**Sulfur vacancies: calculated outward shift of the neighbours and maximum gap near the Fermi level**

The following table summarises outward shift of the neighbours and maximum gap near the Fermi level for 10 sulfur vacancies. The values were computed in VASP at the PBE level.

| crystal | crystal structure | defect | mean outward shift of neighbours (Å) | max. gap near the Fermi level (eV) |
|---|---|---|---|---|
| Zr2HfGeS8 | P-42m | S vacancy (4-fold site), cell of 23 atoms | -0.49 | 0.88 |
| KSbP2S7 | C2 | S vacancy (site 1 of 4), cell of 32 atoms | -0.43 | 2.31 |
| Zn2SeS | P3m1 | S vacancy (site 1 of 3), cell of 35 atoms | -0.04 | 1.40 |
| TlBiS2 | R-3m | S vacancy, cell of 27 atoms | -0.04 | 0.64 |
| ZnS | R3m | S vacancy (site 1 of 3), cell of 23 atoms | -0.14 | 1.68 |
| MgZnSeS | P3m1 | S vacancy, cell of 35 atoms | -0.01 | 1.55 |
| Cd3TeSeS | P3m1 | S vacancy (site 2 of 2), cell of 35 atoms | 0.08 | 0.53 |
| ScCuS2 | P3m1 | S vacancy (3-fold site), cell of 35 atoms | -0.66 | 1.27 |
| WSeS | – | S vacancy (site 2 of 3), sheet, cell of 26 atoms | -0.04 | 1.18 |
| CdZnS2 | P3m1 | S vacancy (next to 1 Cd and 3 Zn), cell of 35 atoms | -0.03 | 1.43 |

For the S vacancy in KSbP2S7, a maximum gap near the Fermi level of 2.31 eV is obtained, the largest in the table. The smallest, 0.53 eV, is obtained for the S vacancy in Cd3TeSeS. No consistent tendency linking the outward shift of the neighbours to the maximum gap near the Fermi level is observed in the table.